The entries in the table are the band gap and effective hole mass of 9 crystals that contain germanium, computed with PBE in SIESTA 5.4.2. Before these calculations, the structures were relaxed with a different method, LDA. The mean atomic mass is simply obtained from the formula, whereas the other values come from the calculations.

```
crystal     structure  band gap (eV)  hole mass (mₑ)  mean atomic mass (u)
Ge2SnTe2Se       P3m1           0.32            0.06                  99.7
HfSiGePbO8        P-1           1.29            1.71                  51.2
LuNbSiGeO8      I-4m2           3.04            4.61                  41.4
SiGeSnN4       P2_1/m           1.94            1.49                  39.4
TiGe3C4          P3m1           1.05            0.54                  39.2
LaNbSiGeO8      I-4m2           2.57            1.20                  38.4
HfSi4GeN8          Pm           2.90            1.24                  34.0
ScNbSiGeO8      I-4m2           3.17            2.86                  30.5
Si2GeN4        P2_1/m           3.86            1.10                  26.4
```

The largest band gap in the table belongs to Si2GeN4 (3.86 eV), the smallest to Ge2SnTe2Se (0.32 eV). There is a general tendency in the table for the band gap to be smaller when the mean atomic mass is higher.

The trend does not hold for LuNbSiGeO8 and TiGe3C4. With 41.4 u, LuNbSiGeO8 has the higher mean atomic mass (against 39.2 u for TiGe3C4), but its band gap is larger: 3.04 eV against 1.05 eV. If we separate the 3 crystals that contain niobium from the others, their mean band gap is 2.93 eV against 1.89 eV.